This table lists the volume per atom, formation energy and net spin moment per atom outside the frozen 4f shells of 6 crystals that contain indium. All values were calculated with PBE in VASP 6.6.1.

```
crystal                volume per atom (Å³)  formation energy (eV/atom)  net moment per atom, without frozen 4f (μB)
Tb11In9Ni4 (Cmmm)                      24.0                       -0.53                                         0.00
ErIn6Co4 (I-42m)                       19.6                       -0.07                                         0.35
HoMn3InSe6 (P1)                        27.7                       -0.97                                         0.00
Nd12InCd2Fe2 (I4/mmm)                  30.0                       -0.10                                         0.11
ErMnIn3 (P4/mmm)                       22.5                       -0.16                                         0.22
Dy11In9Ni4 (Cmmm)                      23.7                       -0.54                                         0.00
```

- ErIn6Co4 has the highest formation energy in the table, at -0.07 eV/atom. HoMn3InSe6 has the lowest formation energy, at -0.97 eV/atom.
- Crystals with a higher formation energy tend to have a larger net spin moment per atom outside the frozen 4f shells as well.
- Nd12InCd2Fe2 and ErMnIn3 break the pattern. Nd12InCd2Fe2 has the higher formation energy, at -0.10 eV/atom against -0.16 eV/atom. Its net spin moment per atom outside the frozen 4f shells, 0.11 μB, is smaller than the 0.22 μB of ErMnIn3.